### Computed density and volume per atom of crystals that contain silicon

The following data cover 9 crystals that contain silicon. For each, the table gives the density and volume per atom, calculated with PET-OMat-S in UPET.

| crystal | structure | density (g/cm³) | volume per atom (Å³) |
|---|---|---|---|
| Ni3Si2Ge | P2_1/m | 6.9 | 12.146 |
| Ti3VSi4 | Pmmm | 4.5 | 14.235 |
| Pd2SiGe | Pmma | 8.5 | 15.270 |
| Si8GeSnC10 | C222 | 4.0 | 11.155 |
| Si4GeC3 | P6_3mc | 3.6 | 12.819 |
| MgZr11Si8 | P4/m | 5.6 | 18.678 |
| ZrSiTe | P4/nmm | 5.8 | 23.414 |
| ZrWSi2 | Pmmm | 8.5 | 16.263 |
| Si3Ge3P8 | Pm | 3.0 | 21.918 |

For these crystals the volume per atom and the density appear unrelated, at least in any way that is clear from the table. Density is the mean atomic mass divided by the volume per atom. With the mass in u and the volume in Å³, multiplying by 1.6605 gives the density in g/cm³.